### Results for point defects in crystals that contain titanium: distance to the site's neighbours and change in volume per atom

The distance to the site's neighbours and change in volume per atom of 18 point defects in crystals that contain titanium were computed at the GFN1-xTB level with tblite. The table below collects the results.

| crystal | crystal structure | defect | mean distance to neighbours (Å) | change in volume (%) |
|---|---|---|---|---|
| Ti2O | CdI2 type | 12.5% W | 2.229 | -4.7 |
| TiC | rock salt | Sc-doped, cell of 32 atoms | 2.208 | 0.2 |
| Ti5C2N3 | I4/mmm | 10% Hf | 2.166 | 1.2 |
| Ti2C | Fd-3m | 25% B | 2.178 | 1.7 |
| TiS2 | I4_1/amd | Nb-doped, cell of 24 atoms | 2.405 | -3.5 |
| Ti3WC4 | R-3m | 8.33% V | 2.135 | -0.9 |
| Ti3CN2 | Immm | Hf-doped, cell of 30 atoms | 2.179 | 0.9 |
| Ti8CN3 | Cmmm | S-doped, cell of 24 atoms | 2.321 | 5.4 |
| Ti4WC5 | R-3m | 8.33% Ag | 2.188 | -0.2 |
| Ti2N | I4_1/amd | O-doped, cell of 30 atoms | 2.140 | 0.3 |
| ZrTi4N5 | R-3m | 5% B | 2.133 | 1.0 |
| Ti8C5 | R-3m | Si-doped, cell of 26 atoms | 2.441 | 3.7 |
| Ti2CN | R-3m | 25% P | 2.308 | 8.4 |
| Ti4C3 | R-3m | Zn-doped, cell of 28 atoms | 2.316 | -2.0 |
| Ti | hcp | Ni-doped, cell of 36 atoms | 2.935 | -0.8 |
| Ti4CN3 | P4/mmm | O-doped, cell of 32 atoms | 2.167 | 0.5 |
| HfTi7N8 | C2/m | 6.25% O | 2.148 | 0.3 |
| TiN | rock salt | 6.25% O | 2.162 | 0.5 |

The calculated distance to the site's neighbours was largest for Ni-doped Ti (2.935 Å) and smallest for ZrTi4N5 with 5% B (2.133 Å). Comparing distance to the site's neighbours with change in volume per atom for these crystals gave no clear tendency in either direction.